**Calculated density and elastic constant C33 of crystals that contain nitrogen**

The table below lists the density and elastic constant C33 of 10 crystals that contain nitrogen. All values were calculated with MACE-MPA-0 in MACE.

| crystal | structure | density (g/cm³) | C33 (GPa) |
|---|---|---|---|
| HfMo3N4 | P4/mmm | 9.9 | 529.8 |
| TaNb2VN4 | R-3m | 9.4 | 361.1 |
| Hg2SiGeN4 | P3m1 | 8.7 | 389.6 |
| HfTi4Nb2N7 | R3m | 7.6 | 393.8 |
| Y2AlGa2N5 | R-3m | 6.1 | 404.8 |
| ZrTiCN | P4/mmm | 6.0 | 478.7 |
| GaIn3As2N2 | P3m1 | 5.9 | 134.8 |
| AlGa4N5 | R3m | 5.4 | 360.2 |
| Ti4CrAlN2 | P-6m2 | 4.8 | 276.9 |
| ScNi4N5 | P4/mmm | 4.2 | 207.2 |

Looking at the elastic constant C33 column, the largest value is 529.8 GPa for HfMo3N4 and the smallest is 134.8 GPa for GaIn3As2N2. Crystals with a higher density mostly have a higher elastic constant C33 as well, though this is a tendency and not a strict rule. TaNb2VN4 and ZrTiCN go against this trend. TaNb2VN4 has the higher density of the two (9.4 g/cm³ against 6.0 g/cm³), yet its elastic constant C33 (361.1 GPa) is lower than that of ZrTiCN (478.7 GPa). Another exception is found for Hg2SiGeN4 and Y2AlGa2N5. With 8.7 g/cm³, Hg2SiGeN4 has a higher density than Y2AlGa2N5 with 6.1 g/cm³, while the elastic constant C33 of Hg2SiGeN4 (389.6 GPa) is lower than that of Y2AlGa2N5 (404.8 GPa). Compare ZrTiCN and GaIn3As2N2. Their densities are almost equal, 6.0 g/cm³ and 5.9 g/cm³, while the elastic constant C33 is 478.7 GPa for ZrTiCN and 134.8 GPa for GaIn3As2N2.